### Crystals that contain lanthanum: elastic constant C11, density and volume per atom

I ran PBE calculations in CP2K for 17 crystals that contain lanthanum. The table gives their elastic constant C11, density and volume per atom. Whether every crystal here can be made is a separate question. These calculations do not answer it, and some of the crystals exist only on paper.

| crystal | structure | C11 (GPa) | density (g/cm³) | volume per atom (Å³) |
|---|---|---|---|---|
| LaS | rock salt | 195 | 5.5 | 25.6 |
| LaSc2S4Cl | P4/mmm | 91 | 2.8 | 28.9 |
| LaSnPb2 | P4/mmm | 66 | 9.2 | 30.4 |
| LaTaSiGeO8 | I-4m2 | 270 | 6.0 | 12.6 |
| LaSb | rock salt | 130 | 6.1 | 35.3 |
| LaHS | P4/nmm | 149 | 5.2 | 18.2 |
| LaNi2PbS6 | Fm-3m | 111 | 5.7 | 19.2 |
| LaLuO3 | P6_3/mmc | 215 | 7.3 | 16.5 |
| LaMoGe3 | P6_3/mmc | 193 | 7.4 | 20.4 |
| La3PbC | Pm-3m | 120 | 7.2 | 29.3 |
| La2O3 | P-3m1 | 198 | 6.4 | 16.8 |
| NaLaTi2O6 | P4/mmm | 324 | 4.9 | 11.9 |
| LaPb3 | Cu3Au type | 63 | 10.1 | 31.1 |
| LaScIn2O6 | P-6m2 | 178 | 5.5 | 15.3 |
| LaAgBiSb | P4/nmm | 103 | 8.5 | 28.3 |
| LaIn2Sn | P4/mmm | 80 | 7.2 | 28.0 |
| LaPtBi | half-Heusler | 134 | 10.5 | 28.6 |

The highest elastic constant C11 belongs to NaLaTi2O6, with 324 GPa. The lowest belongs to LaPb3, with 63 GPa. Crystals with a larger volume per atom mostly have a lower elastic constant C11. It is a tendency, not a strict rule. LaSb and LaIn2Sn go against this. LaSb has the larger volume per atom, 35.3 Å³ against 28.0 Å³. Yet its elastic constant C11 is higher, 130 GPa against 80 GPa. Averaged over the 5 crystals that contain oxygen, the elastic constant C11 is 237 GPa. For the rest it is 120 GPa.